### Crystals of four elements: elastic constant C11 and bulk modulus

This table gives calculated values of the elastic constant C11 and bulk modulus for 16 crystals of four elements. All calculations were carried out with SevenNet-l3i5 in SevenNet 0.13.0.

| crystal | structure | C11 (GPa) | bulk modulus (GPa) |
|---|---|---|---|
| LiNiBrO6 | P312 | 181 | 59.0 |
| MnCoRu2Ge2 | P3m1 | 277 | 199.0 |
| Rb2KCrF6 | Fm-3m | 74 | 34.1 |
| ZrHfAl4C5 | R3m | 351 | 175.6 |
| Mg3Zn2Se2S3 | R3m | 88 | 55.5 |
| Y2AlGaN4 | P3m1 | 186 | 130.7 |
| Sr3Ti2NbO9 | P4/mmm | 298 | 159.6 |
| YAl2GaN4 | P-42m | 196 | 151.9 |
| La2AlFeO6 | P4/mmm | 230 | 102.1 |
| VCr4CuS8 | F-43m | 133 | 89.6 |
| Ba2GaSbO6 | P4/mmm | 252 | 119.7 |
| LuNbSi2O8 | I-4m2 | 378 | 214.6 |
| Ca2Sc2As2C | P-6m2 | 97 | 72.9 |
| Nb3SnPb2O9 | P4/mmm | 305 | 169.0 |
| NaTi2BiO6 | P4/mmm | 286 | 181.0 |
| RbNb4O5F | P4/mmm | 378 | 141.1 |

At the top of the range for bulk modulus is LuNbSi2O8, with 214.6 GPa. At the bottom is Rb2KCrF6, with 34.1 GPa. If the crystals are compared in pairs, the one with the higher bulk modulus usually also has the higher elastic constant C11. Compare MnCoRu2Ge2 with RbNb4O5F: MnCoRu2Ge2 has the higher bulk modulus (199.0 GPa against 141.1 GPa) but the lower elastic constant C11 (277 GPa against 378 GPa). The mean bulk modulus is 171.1 GPa among the 4 crystals that contain niobium and 114.3 GPa among the remainder.